Table of distance to the site's neighbours and gap between filled and empty levels for point defects in crystals that contain oxygen

For 10 point defects in crystals that contain oxygen I calculated the distance to the site's neighbours and gap between filled and empty levels with r2SCAN, using VASP, and collected the results below.

| crystal | crystal structure | defect | mean distance to neighbours (Å) | gap between filled and empty levels (eV) |
|---|---|---|---|---|
| MgZn2CdO4 | Amm2 | Ga-doped, cell of 32 atoms | 1.8784 | 0.0 |
| AlInO3 | P6_3/mmc | F-doped, cell of 30 atoms | 1.9469 | 0.0 |
| HfGe3O8 | Cmmm | 12.5% N | 1.9696 | 2.2 |
| KLaTi2O6 | P4/mmm | 4.17% N | 1.9997 | 0.0 |
| ZnCdO2 | P3m1 | 25% Mg | 2.0076 | 0.6 |
| TiO2 | Pnma | 25% Sb | 2.0225 | 0.0 |
| Sc2Si2O7 | C2/m | Mn-doped, cell of 33 atoms | 2.0674 | 1.2 |
| Al2SiO5 | Pnma | Y-doped, cell of 32 atoms | 2.1813 | 5.6 |
| GaBO3 | R-3c | Sn-doped, cell of 40 atoms | 2.1974 | 0.3 |
| LiTaO3 | R3c | Se-doped, cell of 40 atoms | 2.5224 | 0.0 |

Sorting by distance to the site's neighbours tells little about gap between filled and empty levels. The two look unrelated in this set. A similar distance to the site's neighbours doesn't mean a similar gap between filled and empty levels. Y-doped Al2SiO5 has 2.1813 Å and Sn-doped GaBO3 has 2.1974 Å, but their gap between filled and empty levels comes out at 5.6 eV and 0.3 eV.